Films with (100) faces: density of states near the Fermi level, mean nearest-neighbour distance and work function

What follows is a table of density of states near the Fermi level, mean nearest-neighbour distance and work function for 6 films with (100) faces, all of it calculated with PBE in VASP.

| crystal | crystal structure | film | DOS within 0.2 eV of the Fermi level (states/eV per atom) | mean nearest-neighbour distance (Å) | work function (eV) |
|---|---|---|---|---|---|
| ScCuP2(100) | P4/nmm | 5.4 Å | 0.4 | 2.445 | 4.56 |
| W2MoSi6(100) | C2/m | 15.7 Å | 0.3 | 2.579 | 4.48 |
| WMoSi4(100) | C2/m | 12.2 Å | 0.5 | 2.578 | 4.53 |
| BaNi2As2(100) | I4/mmm | 4.2 Å | 0.6 | 2.466 | 4.42 |
| Zr10Zn3Au2(100) | – | 8 Å, Au at the surface | 1.2 | 2.891 | 3.63 |
| Al2Cd(100) | I4/mmm | 6.1 Å | 0.5 | 2.854 | 4.31 |

The work function and the mean nearest-neighbour distance largely move against each other: the larger the one, the smaller the other, as a rule. W2MoSi6(100) and BaNi2As2(100) break the pattern. With 4.48 eV, W2MoSi6(100) has the larger work function (against 4.42 eV for BaNi2As2(100)), while its mean nearest-neighbour distance of 2.579 Å is larger than the 2.466 Å of BaNi2As2(100). The largest work function in the table belongs to ScCuP2(100), at 4.56 eV, and the smallest to Zr10Zn3Au2(100), at 3.63 eV.